Densities of states near the Fermi level of crystals that contain molybdenum from calculation

Using ABINIT, we computed the densities of states near the Fermi level of 14 crystals that contain molybdenum at the LDA level. The results are listed in the table. The crystal structures used in these calculations had been relaxed beforehand with r2SCAN. The mean atomic mass is determined by the composition and is therefore not an outcome of the calculations.

```
crystal	structure	DOS within 0.2 eV of the Fermi level (states/eV per atom)	mean atomic mass (u)
TiAlWMo	P4mm	0.600	89
W2MoSi3Ge3	I4mm	0.182	85
TaMoN2	P-6m2	0.458	76
Ta3MoO6	R3	0.565	73
W2MoSi6	I4/mmm	0.088	70
Ta2MoSi6	I4/mmm	0.228	70
MoP	WC type	0.410	63
AlMo	Cmmm	0.575	61
TiTaMoC3	P3m1	0.406	60
NbMoN2	P-6m2	0.453	54
MoB	Cmcm	0.459	53
Nb3MoO6	R3	0.667	47
VMoN2	P-6m2	0.471	44
MoB2	I4_1/amd	0.433	39
```

The density of states near the Fermi level ranges from 0.088 states/eV per atom for W2MoSi6 to 0.667 states/eV per atom for Nb3MoO6. Across the crystals listed, the mean atomic mass gives no reliable indication of the density of states near the Fermi level. The steps down the group in the series VMoN2 0.471 states/eV per atom, NbMoN2 0.453 states/eV per atom, TaMoN2 0.458 states/eV per atom do not produce a uniform change in the density of states near the Fermi level.